Computed maximum gap near the Fermi level and substitution energy for copper-doped crystals that contain nitrogen

The maximum gap near the Fermi level and substitution energy reported here for 7 copper-doped crystals that contain nitrogen are calculated values. They were obtained with the unnamed plane-wave code, using PBEsol.

| crystal | crystal structure | defect | max. gap near the Fermi level (eV) | substitution energy (eV) |
|---|---|---|---|---|
| BN | wurtzite | Cu-doped, cell of 48 atoms | 4.353 | 8.164 |
| ZnSiN2 | Pna2_1 | Cu-doped, cell of 32 atoms | 2.650 | 2.272 |
| ZnH4SeN2 | P2_1 | Cu-doped, cell of 32 atoms | 1.985 | 1.698 |
| Ge3N4 | P6_3/m | Cu-doped, cell of 42 atoms | 1.502 | 4.851 |
| ZnGeN2 | Pna2_1 | Cu-doped, cell of 32 atoms | 1.275 | 2.286 |
| GaN | zinc blende | Cu-doped, cell of 32 atoms | 1.105 | 4.179 |
| Hf3N4 | I-43d | Cu-doped, cell of 28 atoms | 0.846 | 7.657 |

The substitution energy does not follow the maximum gap near the Fermi level in any clear way for these crystals. The largest maximum gap near the Fermi level in the table is found for Cu-doped BN, at 4.353 eV, and the smallest for Cu-doped Hf3N4, at 0.846 eV.

The defects are neutral, and their energies refer to atoms exchanged with the pure elements.